**Crystals that contain strontium: density and mean nearest-neighbour distance**

The numbers in this table are calculated, not measured: density and mean nearest-neighbour distance for 7 crystals that contain strontium, from MACE-MPA-0 runs in MACE. For the mean atomic mass, the formula is all we need, so it isn't a result of the calculations.

| crystal | structure | density (g/cm³) | mean nearest-neighbour distance (Å) | mean atomic mass (u) |
|---|---|---|---|---|
| Sr2Hf7O16 | R-3 | 8.79 | 2.119 | 67.23 |
| Sr3Zr2TiO9 | Cmmm | 5.04 | 2.148 | 42.48 |
| BaSrTaSnO6 | P4mm | 7.05 | 2.192 | 62.06 |
| BaSr2O3 | P-3m1 | 5.28 | 2.644 | 60.09 |
| SrPbP | P-6m2 | 6.10 | 3.047 | 108.60 |
| Sr5Si3 | I4/mcm | 3.38 | 3.084 | 65.29 |
| BaSrTe2 | R-3m | 4.86 | 3.419 | 120.04 |

There is a general tendency for a larger mean nearest-neighbour distance to come with a lower density. Compare SrPbP with Sr3Zr2TiO9: mean nearest-neighbour distance is 3.047 Å and 2.148 Å, density is 6.10 g/cm³ and 5.04 g/cm³. So SrPbP has the larger mean nearest-neighbour distance but the higher density. The density of Sr2Hf7O16 is highest in the table at 8.79 g/cm³, while that of Sr5Si3 is lowest at 3.38 g/cm³.